**Films with (010) faces compared by minimum direct gap, ionisation energy and electron affinity**

The table below gives the minimum direct gap, ionisation energy and electron affinity of 9 films with (010) faces, calculated with r2SCAN in GPAW 26.7.0. Before these calculations, the structures had been relaxed with PBEsol, which is not the method used for the values here.

| crystal | crystal structure | film | minimum direct gap (eV) | ionisation energy (eV) | electron affinity (eV) |
|---|---|---|---|---|---|
| CaAgSb(010) | Pnma | 6.8 Å | 0.673 | 4.3 | 3.6 |
| Si3Ge(010) | Imm2 | 12.8 Å, H-capped | 0.892 | 4.6 | 3.8 |
| Si5Ge(010) | Imm2 | 17.4 Å, H-capped | 1.031 | 4.7 | 3.7 |
| Cu2SnS3(010) | Cc | 11.4 Å | 0.266 | 5.1 | 4.8 |
| AlGa2As3(010) | Imm2 | 12.1 Å | 1.758 | 5.4 | 4.2 |
| AlGa2As2P(010) | Imm2 | 5.9 Å | 0.915 | 5.7 | 5.1 |
| Al2GaP3(010) | Imm2 | 17.4 Å | 1.956 | 5.8 | 4.4 |
| YNbO4(010) | P2/c | 10.8 Å | 3.748 | 7.3 | 3.7 |
| GeSnO4(010) | Cmmm | 13.1 Å | 1.521 | 7.8 | 6.3 |

On the whole, minimum direct gap and ionisation energy move in the same direction here. Crystals with a larger minimum direct gap mostly show a higher ionisation energy. A counterexample is Si3Ge(010), which has a larger minimum direct gap than Cu2SnS3(010) (0.892 eV against 0.266 eV) and still an ionisation energy that is lower (4.6 eV against 5.1 eV). Of all the crystals listed, YNbO4(010) has the largest minimum direct gap (3.748 eV) and Cu2SnS3(010) the smallest (0.266 eV).